Band gap and shear modulus for crystals with the rock-salt structure

We calculated the band gap and shear modulus of 11 crystals with the rock-salt structure with vdW-DF-cx, using SIESTA. The values are collected below.

| crystal | band gap (eV) | shear modulus (GPa) |
|---|---|---|
| TiN | 0.000 | 198 |
| CdTe | 0.000 | 25 |
| InAs | 0.000 | 28 |
| LuS | 0.000 | 48 |
| ScN | 0.000 | 165 |
| PbS | 0.434 | 32 |
| MgTe | 0.557 | 34 |
| BN | 1.169 | 343 |
| CaS | 2.286 | 43 |
| NaBr | 4.351 | 12 |
| NaF | 6.250 | 30 |

We see no clear link between the band gap and the shear modulus among these crystals. Crystals that contain nitrogen (3 of them) average 235 GPa in shear modulus, compared with 32 GPa for the remaining entries. At the two ends of the shear modulus range are BN, with 343 GPa, and NaBr, with 12 GPa.